# Point defects in crystals that contain oxygen compared by maximum gap near the Fermi level, change in volume per atom and distance to the site's neighbours

Using the unnamed code, the maximum gap near the Fermi level, change in volume per atom and distance to the site's neighbours of 8 point defects in crystals that contain oxygen were calculated with PBEsol. The results are set out in the table below.

```
crystal  crystal structure                      defect  max. gap near the Fermi level (eV)  change in volume (%)  mean distance to neighbours (Å)
Ta2O5                 Pmmn                    12.5% Cr                                0.63                  -2.1                             1.88
TiO2              I4_1/amd  Ge-doped, cell of 54 atoms                                2.20                  -0.2                             1.90
LiTaO3                 R3c  Ti-doped, cell of 40 atoms                                3.55                  -0.5                             1.97
GeO2                rutile                    12.5% Se                                1.55                   3.2                             2.00
KClO3               P2_1/m   F-doped, cell of 40 atoms                                1.71                   0.4                             2.06
LiInO2            I4_1/amd                      10% Mg                                1.73                   0.8                             2.10
MgO              rock salt                    6.25% Nb                                4.01                   2.2                             2.21
LuVO4               I4_1/a                    12.5% Se                                1.15                  14.8                             2.27
```

Of all the crystals listed, LuVO4 with 12.5% Se has the largest change in volume per atom (14.8 %) and Ta2O5 with 12.5% Cr the smallest (-2.1 %). Crystals with a larger distance to the site's neighbours mostly have a larger change in volume per atom as well. The tendency has exceptions. One is LiInO2 with 10% Mg, which has a larger distance to the site's neighbours than GeO2 with 12.5% Se (2.10 Å against 2.00 Å) but a change in volume per atom of 0.8 %, smaller than the 3.2 % of GeO2 with 12.5% Se.